Calculated density and formation energy of crystals that contain nitrogen

Using UPET 0.3.1 with PET-OMAD-S, we computed density and formation energy for 12 crystals that contain nitrogen. The values follow.

```
crystal,density (g/cm³),formation energy (eV/atom)
Al2In2As3N (R3m),4.940,-0.1751
AlWN2 (P3m1),8.994,-0.7687
Zr6CN3 (R3),6.998,-1.4429
Ba3BiN (Pm-3m),6.399,-0.7999
Li4Zn4P3N (P-43m),3.948,-0.4411
AlIn5N6 (Cm),6.498,-0.2254
Zr8Mo4CN3 (P-3m1),7.767,-0.6176
HfTaCN (P3m1),13.842,-0.8590
Zr3HfN4 (P-3m1),9.068,-1.9316
Ga2AsN (R3m),5.701,-0.1171
Al3GaAs2N2 (Fmm2),4.293,-0.5054
Zr2HfTa3N6 (P-62m),12.473,-1.6325
```

Broadly, a crystal with a higher formation energy has a lower density. One case against the tendency is Ga2AsN versus Li4Zn4P3N: formation energy -0.1171 eV/atom against -0.4411 eV/atom, but density 5.701 g/cm³ against 3.948 g/cm³, so the density of Ga2AsN is higher. The highest formation energy belongs to Ga2AsN (-0.1171 eV/atom), the lowest to Zr3HfN4 (-1.9316 eV/atom). For the 4 entries that contain zirconium, the mean formation energy comes to -1.4062 eV/atom, compared with -0.4865 eV/atom for the rest.